# Table of Fermi velocity, volume per atom and density of states near the Fermi level for crystals with the Heusler structure

For 6 crystals with the Heusler structure, the Fermi velocity, volume per atom and density of states near the Fermi level were calculated with SCAN using GPAW, and the results are collected below. The mean atomic mass needs no calculation, since the formula alone fixes it.

| crystal | mean Fermi velocity (×10⁵ m/s) | volume per atom (Å³) | mean atomic mass (u) | DOS within 0.2 eV of the Fermi level (states/eV per atom) |
|---|---|---|---|---|
| LiZn2Pt | 10.7 | 13.4 | 83 | 0.282 |
| LiGa2Ni | 10.5 | 12.3 | 51 | 0.222 |
| Cd2AgRh | 7.6 | 17.1 | 109 | 0.431 |
| LiGa2Ru | 7.5 | 13.3 | 62 | 0.379 |
| LiY2Pt | 3.6 | 21.5 | 95 | 0.716 |
| TaPtRu2 | 3.1 | 14.9 | 145 | 1.170 |

Crystals with a higher mean atomic mass mostly have a larger volume per atom as well. TaPtRu2 and LiY2Pt go against this: TaPtRu2 has a mean atomic mass of 145 u and LiY2Pt one of 95 u, but the volume per atom is 14.9 Å³ for TaPtRu2 and 21.5 Å³ for LiY2Pt, so that of TaPtRu2 is smaller. The volume per atom ranges from 12.3 Å³ for LiGa2Ni up to 21.5 Å³ for LiY2Pt.